## Summary of substitution energy, distance to the site's neighbours and change in volume per atom in point defects in crystals that contain titanium

This table covers 9 point defects in crystals that contain titanium. Their substitution energy, distance to the site's neighbours and change in volume per atom were calculated in VASP at the rev-vdW-DF2 level.

| crystal | crystal structure | defect | substitution energy (eV) | mean distance to neighbours (Å) | change in volume (%) |
|---|---|---|---|---|---|
| TiS3 | P2_1/m | Zr-doped, cell of 32 atoms | -0.829 | 2.618 | 1.7 |
| TiSeS | P-3m1 | Cl-doped, cell of 24 atoms | -0.545 | 2.543 | 1.3 |
| ZrTiTeSe3 | Pm | Al-doped, cell of 24 atoms | 1.608 | 2.635 | 0.7 |
| TiPbSe2S2 | P3m1 | Nb-doped, cell of 24 atoms | -3.406 | 2.540 | 0.0 |
| TiTe2 | CdI2 type | Nb-doped, cell of 27 atoms | 0.966 | 2.802 | -0.1 |
| HfTiSe2S2 | P2/m | Al-doped, cell of 24 atoms | 1.793 | 2.499 | -0.3 |
| TiCl3 | P6_3/mcm | Ru-doped, cell of 24 atoms | 3.986 | 2.381 | -0.5 |
| HfTiS4 | P3m1 | V-doped, cell of 24 atoms | 1.715 | 2.414 | -0.9 |
| Zr2TiSe6 | C2/m | Ta-doped, cell of 27 atoms | 1.714 | 2.606 | -1.7 |

Crystals with a larger change in volume per atom tend to have a lower substitution energy. Compare Cl-doped TiSeS and Nb-doped TiPbSe2S2: Cl-doped TiSeS has the larger change in volume per atom, 1.3 % against 0.0 %, yet its substitution energy of -0.545 eV is higher than the -3.406 eV found for Nb-doped TiPbSe2S2. In this set, the substitution energy is highest for Ru-doped TiCl3 (3.986 eV) and lowest for Nb-doped TiPbSe2S2 (-3.406 eV). Mean substitution energy: -0.254 eV for the 5 crystals that contain sulfur, 2.069 eV for the others.

The defects are neutral, and their energies are for atoms exchanged with the pure elements.